Using CP2K 2026.2 and PBEsol, the ionisation energy, minimum direct gap and electron affinity were calculated for 8 films that contain aluminium, as listed in the table below. The structures used here come from an earlier relaxation with PBE.

| crystal | crystal structure | film | ionisation energy (eV) | minimum direct gap (eV) | electron affinity (eV) |
|---|---|---|---|---|---|
| AlN(11-20) | wurtzite | 11.0 Å | 5.9 | 2.9 | 3.0 |
| ScAlO3(001) | C2/m | 17.3 Å | 6.5 | 3.3 | 3.1 |
| Al3GaPN3(11-20) | P3m1 | 4.9 Å | 5.1 | 1.6 | 3.8 |
| AlIn4P5(11-20) | R3m | 4.1 Å | 5.8 | 2.0 | 3.9 |
| Al2TeC(11-20) | R3m | 9.2 Å | 4.4 | 0.6 | 4.0 |
| AlAgO2(11-20) | R-3m | 5.8 Å | 5.5 | 1.4 | 4.1 |
| InAlN2(110) | I-42d | 5.0 Å | 5.1 | 0.7 | 4.5 |
| KAlMo2O8(10-10) | P-3m1 | 4.9 Å | 6.3 | 0.7 | 5.9 |

A larger electron affinity tends to come with a smaller minimum direct gap in this table. InAlN2(110) and Al2TeC(11-20) go against this: InAlN2(110) has an electron affinity of 4.5 eV and Al2TeC(11-20) one of 4.0 eV, but the minimum direct gap is 0.7 eV for InAlN2(110) and 0.6 eV for Al2TeC(11-20), so that of InAlN2(110) is larger. ScAlO3(001) has the largest minimum direct gap in the table, at 3.3 eV, and Al2TeC(11-20) the smallest, at 0.6 eV.